The mean nearest-neighbour distance, electron affinity and ionisation energy of 8 films that contain nitrogen were calculated with PBEsol in VASP, and the results are collected in the following table.

```
crystal             crystal structure                   film  mean nearest-neighbour distance (Å)  electron affinity (eV)  ionisation energy (eV)
B3P2N(100)                       Imm2                  6.0 Å                                 1.64                   4.732                    5.58
AlIn3N4(11-20)                   P3m1                  6.9 Å                                 2.00                   4.684                    5.45
Ga3NO3(0001)                   P6_3/m                  7.8 Å                                 1.81                   4.651                    5.36
CdSiN2(11-20)                     R3m                  7.8 Å                                 1.82                   4.649                    5.19
AlGaPN(11-20)                    P3m1                  5.3 Å                                 1.97                   4.422                    5.43
ZnSiN2(11-20)                    P3m1                  9.1 Å                                 1.76                   4.098                    5.18
TaWN2(11-20)                     P3m1                  6.1 Å                                 1.97                   3.925                    3.96
Y2Al3Ga5N10(11-20)                  –  8 Å, Y at the surface                                 1.92                   2.004                    3.75
```

Among these crystals, AlIn3N4(11-20) has the largest mean nearest-neighbour distance (2.00 Å) and B3P2N(100) the smallest mean nearest-neighbour distance (1.64 Å). No clear relation between electron affinity and mean nearest-neighbour distance is apparent in this table. Although the electron affinity of B3P2N(100), 4.732 eV, is almost equal to that of AlIn3N4(11-20), 4.684 eV, their mean nearest-neighbour distances differ clearly, at 1.64 Å and 2.00 Å.